Band gap and ionisation energy in a set of single layers

This table covers band gap and ionisation energy for 10 single layers. The numbers come from calculations. They were run in GPAW 26.7.0 with HSE06@PBE. The geometries were not relaxed in this step. They had been relaxed with PBE before.

```
crystal       band gap (eV)  ionisation energy (eV)
Ge4TeSe2S               1.5                    4.61
WO2                     2.2                    6.74
Pt2TeS3                 1.8                    6.02
Bi2Sb2Se5S              1.1                    5.94
GeBiSbTe2Se2            1.2                    5.73
ZrSnF6                  6.5                    7.80
AlN                     4.0                    6.23
MgCdHg2Br8              3.2                    7.83
MgHgBr4                 3.2                    7.78
PbSb2Te4                1.2                    5.38
```

A higher ionisation energy mostly goes with a larger band gap. The link is not strict. Not every pair fits. Bi2Sb2Se5S has the higher ionisation energy, 5.94 eV compared with 4.61 eV for Ge4TeSe2S. Its band gap, 1.1 eV, is smaller than the 1.5 eV of Ge4TeSe2S.

ZrSnF6 and MgHgBr4 are close in ionisation energy, with 7.80 eV and 7.78 eV. They differ clearly in band gap. The values are 6.5 eV and 3.2 eV. Among these crystals, MgCdHg2Br8 has the highest ionisation energy. Ge4TeSe2S has the lowest one. Split the table into two groups. The 4 crystals that contain tellurium have a mean ionisation energy of 5.44 eV. The rest average 7.05 eV.